Let's start with the table. It holds the density and band gap of 11 crystals of 5 elements, all computed with HSE06 in VASP.

```json
[
  {"crystal": "Cu2HgSnSe3S (Cm)", "density (g/cm³)": 6.2, "band gap (eV)": 0.5},
  {"crystal": "GaAgHg2Se3S (Cm)", "density (g/cm³)": 6.7, "band gap (eV)": 0.7},
  {"crystal": "CdCu2SnSe2S2 (Amm2)", "density (g/cm³)": 5.2, "band gap (eV)": 1.0},
  {"crystal": "Ca2Pb2BiSbS (I4mm)", "density (g/cm³)": 6.3, "band gap (eV)": 1.0},
  {"crystal": "Al8Ga2Sb5AsP4 (C2)", "density (g/cm³)": 3.9, "band gap (eV)": 1.4},
  {"crystal": "Cu2GePbSe2S2 (C2)", "density (g/cm³)": 5.7, "band gap (eV)": 1.7},
  {"crystal": "MgCu2GeSe2S2 (C2)", "density (g/cm³)": 4.4, "band gap (eV)": 1.7},
  {"crystal": "AlGa3Te2Se2S2 (P1)", "density (g/cm³)": 4.3, "band gap (eV)": 2.8},
  {"crystal": "Al3GaTe2Se2S2 (P1)", "density (g/cm³)": 3.8, "band gap (eV)": 2.8},
  {"crystal": "KNaTaNbO6 (Pmmm)", "density (g/cm³)": 5.8, "band gap (eV)": 3.2},
  {"crystal": "Na2InH4O4F (P4/nmm)", "density (g/cm³)": 2.7, "band gap (eV)": 5.1}
]
```

If you scan the band gap column, the top value belongs to Na2InH4O4F with 5.1 eV and the bottom value to Cu2HgSnSe3S with 0.5 eV. If you sort by band gap, the density tends to drop as you go along. It is a tendency, not a strict rule. One pair that breaks the pattern is KNaTaNbO6 and Al8Ga2Sb5AsP4. The band gap of KNaTaNbO6 is 3.2 eV and that of Al8Ga2Sb5AsP4 is 1.4 eV, yet the density of KNaTaNbO6, 5.8 g/cm³, is higher than the 3.9 g/cm³ of Al8Ga2Sb5AsP4.